Listed below are 10 crystals of space group P-6m2 with their minimum direct gaps, calculated in GPAW at the LDA level. The structures used here come from a prior relaxation with PBEsol. The mean atomic mass requires no calculation. It is fixed by the formula.

```
crystal    minimum direct gap (eV)  mean atomic mass (u)
Sc3AlN4                        1.6                    27
SnSiO4                         2.6                    35
Sc2AlGaO6                      3.3                    28
LuSc2AlO6                      3.5                    39
Na3I2Br                        2.9                    67
SiGe                           0.4                    50
AlGaIn2S6                      0.3                    52
LiO                            2.2                    11
Y2GaInO6                       2.6                    46
Mg2BrCl3                       2.4                    39
```

In this set, the minimum direct gap does not follow the mean atomic mass in any clear way. The minimum direct gap is largest for LuSc2AlO6, at 3.5 eV, and smallest for AlGaIn2S6, at 0.3 eV.